The following table holds formation energies of 8 crystals that contain sulfur, as computed with PBE+D3(BJ) in GPAW. The column of mean atomic mass comes from the chemical formula alone.

```
crystal           formation energy (eV/atom)  mean atomic mass (u)
NbW3S8 (Cm)                          -1.0216                    75
GaS (rock salt)                      -0.5618                    51
Zn2In2S5 (P-3m1)                     -0.6357                    58
ReSeS (P3m1)                         -0.2603                    99
Pt5Se8S2 (C2/m)                      -0.3832                   111
Sb4Se3S3 (P2/m)                      -0.2988                    82
Ti2SeS3 (Cm)                         -1.2135                    45
Ta3NbSeS7 (P3m1)                     -1.1420                    78
```

ReSeS has the highest formation energy in the table, at -0.2603 eV/atom, and Ti2SeS3 the lowest, at -1.2135 eV/atom. The formation energy and the mean atomic mass tend to rise together here: a higher formation energy usually comes with a higher mean atomic mass. GaS and Ta3NbSeS7 do not fit the tendency. With the higher formation energy (-0.5618 eV/atom against -1.1420 eV/atom), GaS still has the lower mean atomic mass (51 u against 78 u).